The table lists the band gaps of 15 crystals that contain oxygen, calculated with BLYP in Quantum ESPRESSO 7.5. All structures were relaxed with PBEsol before these calculations. Unlike the other columns, the mean atomic mass follows directly from the formula. Compared with measurement, BLYP usually underestimates band gaps.

```
crystal        structure  band gap (eV)  mean atomic mass (u)
YCd2BiBr2O4           Pm           2.90                    75
NiHgO2              R-3m           0.00                    73
HfSnO4              R-3m           2.37                    60
Ba2TaAlO6          Fm-3m           3.75                    58
HfTiSn2O6           Amm2           2.12                    56
CoNiSb2O6           P4mm           0.00                    46
SrHfAl2O6          I-42m           3.45                    42
Ba2Sc4ZrNbO12         Pm           0.00                    42
ZrHfTi2O8           C222           2.28                    41
ZnO             wurtzite           0.92                    41
TiNb3O8             C222           0.00                    38
Si2SnO6             C222           3.35                    30
YTiAl2O6          P4/mmm           0.00                    29
Ca4OF6          P4_2/nmc           5.00                    26
Li4NbO4             I4/m           0.00                    21
```

The table reveals no clear link between the mean atomic mass and the band gap.